# Band gap and effective electron mass computed for a set of crystals that contain gallium

Using r2SCAN in VASP, we computed the band gap and effective electron mass of 13 crystals that contain gallium. The table summarizes these results. The mean atomic mass column requires no calculation. The formula alone determines it.

```
crystal,structure,band gap (eV),electron mass (mₑ),mean atomic mass (u)
Y2ScGaO6,R3,4.9,0.53,38.8
Ga2Ge2O7,C2/c,3.5,0.31,36.1
ScAlGa4N6,Cm,2.8,0.23,36.2
YScGa2N4,Cm,1.8,0.22,41.2
YScGaN3,Imm2,1.4,0.39,40.9
GaAgSeS,I2_12_12_1,1.2,0.14,72.2
GaInB2N4,Pm,1.0,0.28,32.8
AlGa3InAs4P,Cm,1.0,0.07,68.2
YGaIn4N6,Cm,1.0,0.13,58.5
AlGaIn4N6,P3,0.8,0.10,53.3
GaB2P3,Imm2,0.7,0.32,30.7
GaInCu2S4,I-42m,0.6,0.13,55.0
ScAlGa4In2As8,Pm,0.5,0.07,73.7
```

Crystals with a larger effective electron mass tend to have a lower mean atomic mass. The trend is not strict. Compare Y2ScGaO6 with GaInB2N4. The effective electron mass is larger for Y2ScGaO6 (0.53 mₑ against 0.28 mₑ). The mean atomic mass is higher for Y2ScGaO6 (38.8 u against 32.8 u). GaAgSeS and AlGaIn4N6 form one more exception. The larger effective electron mass belongs to GaAgSeS (0.14 mₑ, compared with 0.10 mₑ for AlGaIn4N6). The mean atomic mass of GaAgSeS, at 72.2 u, is higher than the 53.3 u found for AlGaIn4N6. Some of these crystals exist only on paper. The calculations do not show which of them can be made.